For 12 crystals of space group R3m, band gap on the k-point mesh and net spin moment per atom were computed with VASP at the PBE+U level and are collected below. Gaps under 0.1 eV are given as zero.

| crystal | gap on the k-point mesh (eV) | net moment per atom (μB) |
|---|---|---|
| Gd13Mg7Co4 | 0.00 | 4.10 |
| Gd3MgCo8 | 0.00 | 1.06 |
| NaMn3Fe2O8 | 0.20 | 0.86 |
| ZnFe4CuO8 | 0.00 | 0.79 |
| GdYMg2Ni8 | 0.00 | 0.55 |
| Mg3FeNi8O16 | 0.00 | 0.50 |
| Zn3CrAlO6 | 1.95 | 0.27 |
| KFe11O17 | 1.99 | 0.17 |
| Sr3Mn2CrO9 | 1.02 | 0.13 |
| YZn3CoO6 | 0.27 | 0.00 |
| CsBa2Co2F9 | 3.51 | 0.00 |
| Fe3AsO7 | 2.73 | 0.00 |

Crystals with a larger net spin moment per atom tend to have a smaller band gap on the k-point mesh. This does not hold for NaMn3Fe2O8 and Mg3FeNi8O16: NaMn3Fe2O8 has the larger net spin moment per atom (0.86 μB against 0.50 μB), but its band gap on the k-point mesh is larger (0.20 eV against 0.00 eV). A further exception is KFe11O17: its net spin moment per atom of 0.17 μB is larger than the 0.00 μB of YZn3CoO6, yet its band gap on the k-point mesh of 1.99 eV is larger than that of YZn3CoO6 (0.27 eV). A mean net spin moment per atom of 1.90 μB is found for the 3 crystals that contain gadolinium. The remaining crystals average 0.30 μB. As with any such calculation, the results leave open whether all of these crystals can be made. Several exist only on paper.